## Lattice parameter a, electron mean free path at 300 K and electron–phonon coupling constant of crystals of space group Pm-3m that contain boron

We ran r2SCAN calculations in the unnamed plane-wave code for 8 crystals of space group Pm-3m that contain boron. The table shows the resulting lattice parameter a, electron mean free path at 300 K and electron–phonon coupling constant.

```
crystal	a (Å)	electron mean free path at 300 K (nm)	electron–phonon coupling λ
LaB6	4.152	23.95	0.224
Hf4BN3	4.591	6.55	0.593
LuRh3B	4.142	6.38	0.274
Zr4BN3	4.656	6.17	0.602
Ti4BN3	4.289	5.65	0.632
ScRh3B	4.091	5.10	0.312
Ti3AlB	4.257	3.60	0.362
Sc3InB	4.681	2.82	0.644
```

The lattice parameter a tends to follow the electron–phonon coupling constant. Higher values of one mostly come with higher values of the other. ScRh3B and LaB6 go against this tendency. ScRh3B has the larger electron–phonon coupling constant (0.312 against 0.224), but its lattice parameter a is smaller (4.091 Å against 4.152 Å).